For 6 films with (0001) faces, the band gap, ionisation energy and electron affinity were calculated with SCAN using VASP and are given below. All calculations start from structures relaxed with r2SCAN.

```
crystal	crystal structure	film	band gap (eV)	ionisation energy (eV)	electron affinity (eV)
Na3Sb(0001)	P6_3/mmc	4.8 Å	0.929	2.822	1.89
Zr2HfS6(0001)	P-3m1	8.7 Å	0.963	5.696	4.73
B6P(0001)	R-3m	7.9 Å	1.510	5.708	4.20
Ga2O3(0001)	R-3c	4.5 Å	2.783	6.353	3.57
ScInO3(0001)	R-3	19.1 Å	3.435	6.425	2.99
GeO2(0001)	P3_221	9.5 Å	4.075	8.641	4.57
```

Among these crystals, the band gap is largest for GeO2(0001), at 4.075 eV, and smallest for Na3Sb(0001), at 0.929 eV. Sorting the table by band gap gives the same order as sorting it by ionisation energy, without exception. A mean band gap of 3.431 eV is found for the 3 crystals that contain oxygen, against 1.134 eV for the remaining ones.